Calculations with G0W0@PBE in VASP gave the minimum direct gaps shown below for 6 crystals that contain hydrogen. Before these calculations, all structures had been relaxed with r2SCAN+rVV10. The mean atomic mass is not a calculated result. It follows from the chemical formula.

```
crystal   structure  mean atomic mass (u)  minimum direct gap (eV)
GeH           P-3m1                    37                      2.0
CdH2O2        P-3m1                    29                      3.9
GeH2     P2_12_12_1                    25                      2.1
SiH           P-3m1                    15                      3.2
MgH2O2        P-3m1                    12                      7.6
HC            P-3m1                     7                      5.6
```

MgH2O2 has the largest minimum direct gap in the table, 7.6 eV, and GeH the smallest, 2.0 eV. The mean atomic mass and the minimum direct gap tend to move in opposite directions. Where the mean atomic mass is higher, the minimum direct gap is mostly smaller. CdH2O2 departs from the tendency relative to GeH2: a higher mean atomic mass (29 u against 25 u) with a larger minimum direct gap (3.9 eV against 2.1 eV).